### Crystals that contain scandium: shortest interatomic distances

The following table covers 12 crystals that contain scandium. The shortest interatomic distances given there were calculated in the unnamed plane-wave code with PBEsol. I should add that the mean atomic mass comes from the formula, not from the calculations.

| crystal | structure | mean atomic mass (u) | shortest distance (Å) |
|---|---|---|---|
| ScGe | Cmcm | 58.79 | 2.591 |
| ScPt | CsCl type | 120.02 | 2.824 |
| Sc2In | P6_3/mmc | 68.24 | 2.880 |
| ScAg | CsCl type | 76.41 | 2.929 |
| ScCo | CsCl type | 51.94 | 2.660 |
| ScF3 | ReO3 type | 25.49 | 2.010 |
| ScAl3C3 | P6_3/mmc | 23.13 | 1.930 |
| ScAl3 | Cu3Au type | 31.48 | 2.879 |
| CuScO2 | P6_3/mmc | 35.12 | 1.811 |
| Rb2ScAgCl6 | Fm-3m | 53.65 | 2.466 |
| ScAlCO | P6_3mc | 24.99 | 1.803 |
| ScIr | CsCl type | 118.59 | 2.762 |

- Of the crystals in the table, ScAg has the largest shortest interatomic distance, at 2.929 Å, and ScAlCO has the smallest shortest interatomic distance, at 1.803 Å.
- Crystals with a higher mean atomic mass tend, on the whole, to have a larger shortest interatomic distance as well.
- This does not hold for ScGe and ScAl3. The mean atomic mass of ScGe is higher, at 58.79 u against 31.48 u, but its shortest interatomic distance is smaller, at 2.591 Å against 2.879 Å.